## Point defects in crystals that contain indium: defect formation energy and density of states near the Fermi level

The table lists the defect formation energy and density of states near the Fermi level of 12 point defects in crystals that contain indium, all calculated with PBE in Quantum ESPRESSO 7.5.

```
crystal      crystal structure                                                defect  defect formation energy (eV)  DOS within 0.4 eV of the Fermi level (states/eV per atom)
AlInSbN                   P3m1                      H interstitial, cell of 37 atoms                         -0.27                                                       0.24
BaIn4Si3                P4/mmm            Si vacancy (5-fold site), cell of 31 atoms                         -0.14                                                       0.48
Nb2InC                P6_3/mmc                      N interstitial, cell of 33 atoms                          1.31                                                       0.49
GaInAsN                    R3m                   In-on-As antisite, cell of 28 atoms                          2.15                                                       0.17
AlIn6                     C2/m                     In interstitial, cell of 36 atoms                          0.64                                                       0.44
In4P3N                   P-43m                           N vacancy, cell of 31 atoms                          0.91                                                       0.12
Ga3InSb2As2                 Pm  As vacancy (next to 3 Ga and 1 In), cell of 31 atoms                          1.70                                                       0.19
In2Ag                   I4/mcm                          In vacancy, cell of 23 atoms                          0.62                                                       0.43
InP3                      R-3m                          In vacancy, cell of 31 atoms                          2.45                                                       0.30
In5Bi                     R-3m                   In-on-Bi antisite, cell of 24 atoms                          0.05                                                       0.42
LiIn                 CsCl type                   Li-on-In antisite, cell of 32 atoms                          0.71                                                       0.33
Ti4AlInN2                P-6m2            Ti vacancy (site 1 of 2), cell of 31 atoms                          3.36                                                       0.47
```

Knowing the defect formation energy of a crystal here tells little about its density of states near the Fermi level. Of the crystals in the table, 4 contain nitrogen. Their mean density of states near the Fermi level is 0.25 states/eV per atom, against 0.39 states/eV per atom for the remainder. The density of states near the Fermi level ranges from 0.12 states/eV per atom for the N vacancy in In4P3N to 0.49 states/eV per atom for the N interstitial in Nb2InC.